# Results for crystals that contain lanthanum: volume per atom and Fermi velocity

All values in the table were calculated with SCAN using VASP 6.6.1. They cover the volume per atom and Fermi velocity of 11 crystals that contain lanthanum.

```
crystal,volume per atom (Å³),mean Fermi velocity (×10⁵ m/s)
La2MgTl (Heusler),30.843,2.21
LaSe (rock salt),28.303,7.15
Li3La (Cu3Au type),27.822,1.32
Li3La (P4/mmm),27.538,1.81
Li3La (Fm-3m),26.462,2.36
LaS (rock salt),25.349,7.50
LaInAg2 (Heusler),23.070,6.98
Li2LaIn (Heusler),22.272,4.11
LaPd3 (Cu3Au type),18.350,7.87
LaC2 (I4/mmm),17.014,7.63
LaO (rock salt),16.891,7.36
```

Across the table, the volume per atom largely falls as the Fermi velocity rises. The trend does not hold for LaSe compared with Li3La (Fm-3m). With a Fermi velocity of 7.15 ×10⁵ m/s against 2.36 ×10⁵ m/s, LaSe still has the larger volume per atom, 28.303 Å³ against 26.462 Å³.

Likewise, La2MgTl has a higher Fermi velocity than Li3La (Cu3Au type) (2.21 ×10⁵ m/s vs. 1.32 ×10⁵ m/s) but the larger volume per atom of the two (30.843 Å³ vs. 27.822 Å³). In the table, LaO has the smallest volume per atom, 16.891 Å³, and La2MgTl the largest, 30.843 Å³. The Fermi velocity of LaS (7.50 ×10⁵ m/s) is close to that of LaO (7.36 ×10⁵ m/s). Their volumes per atom, 25.349 Å³ and 16.891 Å³, are not. In the series LaO 16.891 Å³, LaS 25.349 Å³, LaSe 28.303 Å³, one element moves down its group, and the volume per atom rises at each step.